### Maximum gap near the Fermi level and maximum atomic spin moment computed for point defects in crystals that contain rubidium

Listed below are the maximum gap near the Fermi level and maximum atomic spin moment of 10 point defects in crystals that contain rubidium, as calculated using r2SCAN and the VASP code. All structures used here were relaxed beforehand with PBEsol.

```
crystal    crystal structure                                                               defect  max. gap near the Fermi level (eV)  max. spin moment of an atom (μB)
Rb2ICl                P4/mmm                                           Se-doped, cell of 32 atoms                               3.162                              0.47
RbAgO                 I4/mmm                                           Co-doped, cell of 36 atoms                               0.889                              1.89
Rb2Hf2O5              P4/mmm                                         Hf vacancy, cell of 35 atoms                               2.752                              0.50
RbLiS                 P4/nmm                                           Sb-doped, cell of 24 atoms                               2.306                              0.29
RbTaO3                  C2/m                                                              8.33% N                               2.097                              0.54
RbLiSe                P4/nmm                                  Li-on-Se antisite, cell of 24 atoms                               1.239                              0.03
RbPb2I5               I4/mcm                                                               10% Se                               1.754                              0.48
RbKIBr                P4/mmm                                          I vacancy, cell of 31 atoms                               3.644                              0.01
RbMg2AsSe              I-4m2  As vacancy, −1% biaxial strain in the (001) plane, cell of 24 atoms                               0.303                              0.05
Rb2KTaO8               I-42m                                         Rb vacancy, cell of 23 atoms                               3.881                              0.11
```

No clear relation between the maximum gap near the Fermi level and the maximum atomic spin moment is apparent in these data.